The calculations used AM05 as implemented in SIESTA. They were carried out for 15 crystals of four elements. The table gives the resulting mean nearest-neighbour distances. The column of mean atomic mass was not calculated. It is derived from each formula.

| crystal | mean atomic mass (u) | mean nearest-neighbour distance (Å) |
|---|---|---|
| LaB2BrO4 (P-1) | 38.1 | 1.69 |
| ZrHf2SiO8 (Pmmm) | 50.4 | 1.97 |
| ZrHfW2O8 (P2/m) | 63.8 | 2.01 |
| TiTa2NbO8 (C2/m) | 52.6 | 2.01 |
| SrLi2Ta2O7 (I4/mmm) | 47.9 | 2.03 |
| Li2TlCuO2 (I4mm) | 52.3 | 2.05 |
| Sr2ZrTiO6 (I4/m) | 41.0 | 2.10 |
| MgHfBi2O6 (R3) | 71.7 | 2.12 |
| ScInSeO2 (P2/m) | 54.1 | 2.17 |
| Sc3Ga2InN6 (Cm) | 39.4 | 2.18 |
| ZnCd4TeS4 (I-4m2) | 77.1 | 2.54 |
| K2FeCuBr6 (P4/mmm) | 67.7 | 2.74 |
| Cd2NiAuPb2 (F222) | 149.1 | 2.83 |
| AgAuPdSn (Pmn2_1) | 132.5 | 2.86 |
| Cs3TlPb4Br12 (Pm) | 119.5 | 3.11 |

The mean nearest-neighbour distance and the mean atomic mass tend to rise together. This holds for most, though not necessarily all, entries. An exception appears with Sc3Ga2InN6 and ZrHfW2O8. With 2.18 Å, Sc3Ga2InN6 has the larger mean nearest-neighbour distance, while ZrHfW2O8 has 2.01 Å. The mean atomic mass of Sc3Ga2InN6, 39.4 u, is lower than the 63.8 u of ZrHfW2O8. A further counterexample is Sr2ZrTiO6 compared with TiTa2NbO8. The mean nearest-neighbour distance of Sr2ZrTiO6 is 2.10 Å. The mean nearest-neighbour distance of TiTa2NbO8 is 2.01 Å. Even so, the mean atomic mass of Sr2ZrTiO6 is lower: 41.0 u for Sr2ZrTiO6 against 52.6 u for TiTa2NbO8. Cs3TlPb4Br12 has the largest mean nearest-neighbour distance of the table, 3.11 Å. LaB2BrO4 has the smallest, 1.69 Å.